Listed below are 13 phosphorus-doped crystals that contain oxygen with their maximum gap near the Fermi level and change in volume per atom, all calculated with r2SCAN+rVV10 using the unnamed code.

```
crystal,crystal structure,defect,max. gap near the Fermi level (eV),change in volume (%)
ZnO,wurtzite,"P-doped, cell of 48 atoms",1.156,0.926
TiO2,I4_1/amd,"P-doped, cell of 30 atoms",2.458,-3.144
YCuO2,R-3m,"P-doped, cell of 52 atoms",2.032,1.583
Ni2SiO4,spinel,"P-doped, cell of 56 atoms",2.156,0.240
YVO4,I4_1/a,"P-doped, cell of 24 atoms",0.738,5.640
TiZnO3,R3c,"P-doped, cell of 40 atoms",1.044,4.119
ZnGaNO,Pca2_1,"P-doped, cell of 32 atoms",1.512,3.865
GeO2,P3_121,"P-doped, cell of 27 atoms",3.995,0.213
Ga4GeO8,C2/m,"P-doped, cell of 39 atoms",1.194,2.088
Y2O3,P-3m1,"P-doped, cell of 45 atoms",2.492,3.067
InCuO2,R-3m,"P-doped, cell of 28 atoms",0.783,4.460
Sc2O3,C2/m,"P-doped, cell of 45 atoms",1.258,2.897
MgZn3O4,P-4m2,"P-doped, cell of 32 atoms",0.534,3.468
```

The largest maximum gap near the Fermi level in the table belongs to P-doped GeO2, at 3.995 eV, and the smallest to P-doped MgZn3O4, at 0.534 eV. Crystals with a larger change in volume per atom tend to have a smaller maximum gap near the Fermi level. Compared with P-doped ZnO, P-doped Y2O3 goes against the tendency. Its change in volume per atom is larger (3.067 % against 0.926 %), but its maximum gap near the Fermi level is larger (2.492 eV against 1.156 eV). P-doped TiZnO3 and P-doped MgZn3O4 also depart from the tendency. Although P-doped TiZnO3 has the larger change in volume per atom of the two (4.119 % against 3.468 %), its maximum gap near the Fermi level of 1.044 eV is larger than the 0.534 eV found for P-doped MgZn3O4.